## Films with (11-20) faces and their surface energy and minimum direct gap

For 13 films with (11-20) faces, the table gives the surface energy and minimum direct gap. These values come from calculations with PBE, carried out in GPAW.

| crystal | crystal structure | film | surface energy (J/m²) | minimum direct gap (eV) |
|---|---|---|---|---|
| AlIn2P3(11-20) | P3m1 | 8.2 Å | 0.625 | 1.6 |
| KSbO3(11-20) | R-3 | 11.0 Å | 0.546 | 2.3 |
| GaAlN2(11-20) | P3m1 | 9.5 Å | 2.071 | 2.2 |
| CsGeBr3(11-20) | R3m | 16.0 Å | 0.044 | 2.0 |
| ZnSnN2(11-20) | R3m | 8.5 Å | 1.173 | 0.2 |
| AlCuNCl(11-20) | P3m1 | 6.5 Å | 0.763 | 1.5 |
| Zn2CdHgS4(11-20) | P3m1 | 8.0 Å | 0.240 | 1.7 |
| InAuTe2(11-20) | P3m1 | 9.3 Å | 0.114 | 1.0 |
| Pb3TeSeS(11-20) | P3m1 | 8.9 Å | 0.221 | 1.2 |
| TiZnO3(11-20) | R3c | 10.3 Å | 1.014 | 2.2 |
| MgTe(11-20) | wurtzite | 4.6 Å | 0.258 | 3.0 |
| CdZnS2(11-20) | R3m | 6.0 Å | 0.369 | 2.0 |
| Cs2PtI3Cl3(11-20) | R3m | 4.0 Å | 0.079 | 1.6 |

The minimum direct gap and the surface energy do not appear to be connected in any evident way here. Grouping by whether they contain nitrogen, we find a mean surface energy of 1.336 J/m² for the 3 that do and 0.351 J/m² for those that do not.